For 17 single layers, I ran HSE06@PBE calculations in GPAW 26.7.0 and collected the ionisation energy, electron affinity and band gap in the table below. The crystal structures were relaxed with PBE beforehand, and these calculations use those geometries.

| crystal | ionisation energy (eV) | electron affinity (eV) | band gap (eV) |
|---|---|---|---|
| AlB3N4 | 6.4 | 1.290 | 5.1 |
| CdBr2 | 8.1 | 3.797 | 4.3 |
| CdH2O2 | 5.9 | 1.978 | 3.9 |
| PbBr2 | 7.6 | 4.066 | 3.6 |
| IO3 | 9.3 | 5.911 | 3.4 |
| Sn2Pb2SO3 | 5.1 | 2.333 | 2.8 |
| BrO3 | 9.4 | 6.825 | 2.6 |
| Ga3Te2S | 5.9 | 3.478 | 2.4 |
| ZrHf2S6 | 7.0 | 4.738 | 2.2 |
| Y2Te3 | 6.2 | 4.248 | 2.0 |
| Au2HgSiS4 | 6.0 | 4.225 | 1.8 |
| GeBiSbS4 | 6.3 | 4.723 | 1.5 |
| BP | 5.4 | 3.985 | 1.4 |
| Sb4Se5S | 5.5 | 4.144 | 1.4 |
| BAs | 5.1 | 3.931 | 1.2 |
| Ge2SnSb6Te12 | 5.1 | 4.047 | 1.0 |
| GaSb3Te4Se2 | 5.1 | 4.200 | 0.9 |

- There is a tendency for the ionisation energy to be higher where the band gap is larger.
- Compare Sn2Pb2SO3 with GeBiSbS4: at 2.8 eV against 1.5 eV, the band gap of Sn2Pb2SO3 is larger, while its ionisation energy of 5.1 eV is lower than the 6.3 eV of GeBiSbS4.
- The trend also fails for CdH2O2 and ZrHf2S6. For CdH2O2 the band gap is 3.9 eV, against 2.2 eV for ZrHf2S6, so its band gap is larger. Its ionisation energy, however, is lower: 5.9 eV compared with 7.0 eV.
- For the 4 crystals that contain antimony, the mean band gap comes to 1.2 eV, compared with 2.8 eV for all other entries.
- The extremes of the band gap are AlB3N4 at 5.1 eV and GaSb3Te4Se2 at 0.9 eV.